### Comparing crystals that contain arsenic by volume per atom and maximum zone-centre phonon frequency without LO shift

What follows is a set of 8 crystals that contain arsenic, with the volume per atom and maximum zone-centre phonon frequency without LO shift of each worked out by calculation with SevenNet-l3i5 in SevenNet 0.13.0.

```
crystal     structure  volume per atom (Å³)  max. phonon at Γ, no LO shift (cm⁻¹)
VCuAsO6            Cc                13.559                                891.85
B4SbAs5           R3m                16.136                                610.12
Ga3InAs2N2         Pm                18.173                                400.29
BaMnCoAs2       I-4m2                20.619                                231.06
Al3As2P          P3m1                22.476                                415.11
Cu3As       ReO3 type                23.260                                346.67
Hg3AsP          P-6m2                26.665                                221.34
In4As3P            Cm                28.813                                296.49
```

Of all the crystals here, In4As3P has the largest volume per atom, at 28.813 Å³, and VCuAsO6 the smallest volume per atom, at 13.559 Å³. The volume per atom and the maximum zone-centre phonon frequency without LO shift pull in opposite directions for most of these crystals, a larger volume per atom generally coming with a lower maximum zone-centre phonon frequency without LO shift. The comparison of Cu3As with BaMnCoAs2 goes against the trend. With 23.260 Å³ to 20.619 Å³, Cu3As has the larger volume per atom, but with 346.67 cm⁻¹ to 231.06 cm⁻¹, its maximum zone-centre phonon frequency without LO shift is the higher of the two. Among the 3 crystals that contain phosphorus, the mean volume per atom comes to 25.985 Å³, whereas the other crystals average 18.349 Å³.